Here, 11 point defects in crystals that contain tellurium are listed with their density of states near the Fermi level and defect formation energy. Each value was computed with PBE in CP2K 2026.2.

<table>
<tr><th>crystal</th><th>crystal structure</th><th>defect</th><th>DOS within 0.4 eV of the Fermi level (states/eV per atom)</th><th>defect formation energy (eV)</th></tr>
<tr><td>CuBiTeO</td><td>P4/nmm</td><td>Te vacancy, cell of 31 atoms</td><td>0.150</td><td>1.95</td></tr>
<tr><td>WTe2</td><td>–</td><td>Te vacancy (site 1 of 2), sheet, cell of 35 atoms</td><td>0.253</td><td>1.85</td></tr>
<tr><td>PtTeSe</td><td>–</td><td>Te vacancy (site 1 of 3), sheet, cell of 35 atoms</td><td>0.274</td><td>2.14</td></tr>
<tr><td>CdSnTe2</td><td>Cmmm</td><td>Cd-on-Te antisite (site 2 of 4), cell of 24 atoms</td><td>0.281</td><td>1.23</td></tr>
<tr><td>Hf6Ta2TeSe14S</td><td>–</td><td>Hf vacancy (site 4 of 4), sheet, cell of 23 atoms</td><td>0.293</td><td>5.12</td></tr>
<tr><td>AlInTe2</td><td>R-3m</td><td>In interstitial, cell of 29 atoms</td><td>0.293</td><td>1.21</td></tr>
<tr><td>B2TeS2</td><td>–</td><td>S vacancy, sheet, cell of 34 atoms</td><td>0.349</td><td>3.86</td></tr>
<tr><td>Pt2SnTe6</td><td>P-3m1</td><td>Pt-on-Te antisite (site 2 of 3), cell of 36 atoms</td><td>0.403</td><td>0.60</td></tr>
<tr><td>NbRe3Te4S4</td><td>R3m</td><td>S-on-Re antisite, cell of 24 atoms</td><td>0.413</td><td>2.73</td></tr>
<tr><td>PtTe2</td><td>CdI2 type</td><td>Pt vacancy, cell of 26 atoms</td><td>0.451</td><td>1.89</td></tr>
<tr><td>PtTe</td><td>R-3m</td><td>Pt interstitial, cell of 29 atoms</td><td>0.473</td><td>1.18</td></tr>
</table>

- The table spans values of the defect formation energy from 0.60 eV to 5.12 eV. The top value is found for the Hf vacancy in Hf6Ta2TeSe14S. The bottom value is found for the Pt-on-Te antisite in Pt2SnTe6.
- I could not find a clear trend between the defect formation energy and the density of states near the Fermi level in this table.
- A mean defect formation energy of 3.90 eV is found for the 3 crystals that contain sulfur. The remaining crystals give a mean of 1.51 eV.

Every defect in this list is neutral. Atoms are exchanged with the pure elements to form it, and the energies are given on that basis.